**Computed volume per atom, Poisson's ratio and Debye temperature of crystals that contain nitrogen**

Using MACE at the MACE-MPA-0 level, we obtain the volume per atom, Poisson's ratio and Debye temperature of 10 crystals that contain nitrogen, listed in the table.

| crystal | structure | volume per atom (Å³) | Poisson's ratio | elastic Debye temperature (K) |
|---|---|---|---|---|
| Ta2NbN5 | Cmc2_1 | 12.99 | 0.34 | 432.43 |
| Zr3HfC2N2 | Pmm2 | 12.54 | 0.23 | 645.48 |
| Zr5NbN6 | P-3m1 | 12.02 | 0.30 | 580.61 |
| AlNO4 | I-4 | 11.34 | 0.29 | 522.77 |
| Nb4CN3 | Fmm2 | 11.08 | 0.33 | 624.87 |
| HfMoCN | R3m | 11.03 | 0.30 | 474.50 |
| Al2GaN3 | P3m1 | 10.99 | 0.25 | 759.63 |
| ZrVN2 | P-6m2 | 10.36 | 0.27 | 628.26 |
| Ta5Cr2WN8 | C2/m | 10.24 | 0.31 | 529.04 |
| Ti4VN5 | R-3m | 9.34 | 0.25 | 797.02 |

The largest value of the Debye temperature belongs to Ti4VN5 (797.02 K) and the smallest to Ta2NbN5 (432.43 K). Sorting by Debye temperature, we find that the Poisson's ratio mostly falls as the Debye temperature rises. Nb4CN3 departs from this tendency. Its Debye temperature is higher than that of AlNO4 (624.87 K against 522.77 K), but its Poisson's ratio is higher (0.33 against 0.29).